How point defects in crystals that contain lithium compare in defect formation energy, maximum shift of a host atom and outward shift of the neighbours

Calculations with PBE+D3(BJ) in VASP 6.6.1 supply the defect formation energy, maximum shift of a host atom and outward shift of the neighbours of 6 point defects in crystals that contain lithium, which the following table sets side by side.

```
crystal    crystal structure                                                                 defect  defect formation energy (eV)  max. shift of a host atom (Å)  mean outward shift of neighbours (Å)
LiAgAu2I8                P-1                    I vacancy (next to 1 Au and 2 Li), cell of 23 atoms                         1.501                          0.444                                  0.24
LiAuI4                P2_1/c                              I vacancy (2-fold site), cell of 23 atoms                         1.475                          0.317                                  0.20
LiTi3Se6               P-3m1                             Se vacancy (site 1 of 3), cell of 29 atoms                         2.991                          0.305                                  0.28
LiInO2                P4/nmm  In vacancy, +1.5% biaxial strain in the (001) plane, cell of 31 atoms                         7.029                          0.288                                  0.28
LiTi3S6                P-3m1                      Li-on-Ti antisite (site 2 of 2), cell of 30 atoms                         2.654                          0.199                                  0.04
LiScS2                  P3m1                             Li vacancy (3-fold site), cell of 35 atoms                         3.718                          0.133                                 -0.12
```

Between the Li vacancy in LiScS2, at 0.133 Å, and the I vacancy in LiAgAu2I8, at 0.444 Å, lie the maximum shifts of a host atom of all the other crystals. The table shows an opposing tendency: a higher defect formation energy usually goes with a smaller maximum shift of a host atom.

The trend does not hold for the I vacancy in LiAgAu2I8 and the I vacancy in LiAuI4. The defect formation energy of the I vacancy in LiAgAu2I8 (1.501 eV) exceeds that of the I vacancy in LiAuI4 (1.475 eV), while the maximum shift of a host atom of the I vacancy in LiAgAu2I8 (0.444 Å) is larger than the 0.317 Å of the I vacancy in LiAuI4. Compare the I vacancy in LiAgAu2I8 and the I vacancy in LiAuI4: almost equal in defect formation energy (1.501 eV and 1.475 eV), they part ways in maximum shift of a host atom (0.444 Å and 0.317 Å). The defects carry no charge. Their energies treat atoms as exchanged with the pure elements.